Calculations with MACE-MPA-0 in MACE give the elastic constant C11, mean nearest-neighbour distance and elastic constant C13 of 11 crystals of four elements, collected in the table. These results say nothing about the synthesis of the crystals, and several of them exist only as computed structures.

```
crystal      structure  C11 (GPa)  mean nearest-neighbour distance (Å)  C13 (GPa)
Mn2Al2GaGe        P4mm      145.5                                2.535         67
Mg3Cd5SeS7        P3m1       72.0                                2.529         34
TiTaNb2Co8         R3m      321.3                                2.505        167
ScCu2PS2        I4/mmm      112.0                                2.417         47
CoNi2Pt3Si3       P3m1      254.9                                2.325        143
La2SnPbO6          R-3      172.3                                2.212         40
Y2SnPbO6           R-3      199.2                                2.184         52
ZrHfSn2O8        P-4m2      258.5                                2.078        121
Sc2ZnSnO6        P-6m2      186.6                                2.040        114
Mn2CdSiO6        P-3m1      131.0                                1.923        108
InBiC3N6           R3c       61.6                                1.432         58
```

The elastic constant C11 spans from 61.6 GPa for InBiC3N6 to 321.3 GPa for TiTaNb2Co8. Crystals with a higher elastic constant C11 tend to have a higher elastic constant C13 as well. Compared with InBiC3N6, La2SnPbO6 has a higher elastic constant C11, 172.3 GPa against 61.6 GPa, and nevertheless a lower elastic constant C13, 40 GPa against 58 GPa.